We computed maximum atomic spin moment and Fermi velocity with LDA in SIESTA 5.4.2 for 7 crystals of two elements, and the table gives the results.

```
crystal  structure  max. spin moment of an atom (μB)  mean Fermi velocity (×10⁵ m/s)
CrSb     NiAs type                             2.708                             4.3
CoRu          R-3m                             0.000                             4.1
TiCo     CsCl type                             0.000                             3.3
CoNi2    CdI2 type                             1.533                             3.1
CoPb     CsCl type                             0.789                             2.8
CoS         P4/nmm                             0.000                             2.5
MnNi3        P-6m2                             0.381                             2.2
```

In this table, the maximum atomic spin moment and the Fermi velocity show no clear relation to each other. Of all entries, CrSb has the highest Fermi velocity, at 4.3 ×10⁵ m/s, and MnNi3 the lowest, at 2.2 ×10⁵ m/s.